Computed volume per atom and effective electron mass for crystals of space group Pmm2

Let me start with what is in the table: 11 crystals of space group Pmm2 and their volume per atom and effective electron mass, each value from a VASP 6.6.1 calculation with rev-vdW-DF2.

| crystal | volume per atom (Å³) | electron mass (mₑ) |
|---|---|---|
| NbReW2S8 | 18.1 | 0.671 |
| NbReW2Te8 | 25.6 | 2.070 |
| LaNbPb2O6 | 17.4 | 0.407 |
| MgSn3O4 | 17.9 | 0.444 |
| NbInPb2O6 | 15.2 | 0.454 |
| Y2GaBN4 | 13.1 | 0.186 |
| TaReMo2S8 | 17.8 | 0.654 |
| MgGeCS | 16.9 | 0.376 |
| NbReW2Se8 | 20.7 | 0.619 |
| AlCoAs2O6 | 11.6 | 0.331 |
| TaInPb2O6 | 14.5 | 0.390 |

There's a trend here: go to a larger effective electron mass and the volume per atom tends to be larger too. One exception is NbInPb2O6 against LaNbPb2O6: NbInPb2O6 has the larger effective electron mass (0.454 mₑ against 0.407 mₑ), yet its volume per atom is smaller, 15.2 Å³ against 17.4 Å³.

Here the calculations say nothing about whether each crystal can be made. Some of them exist only on paper.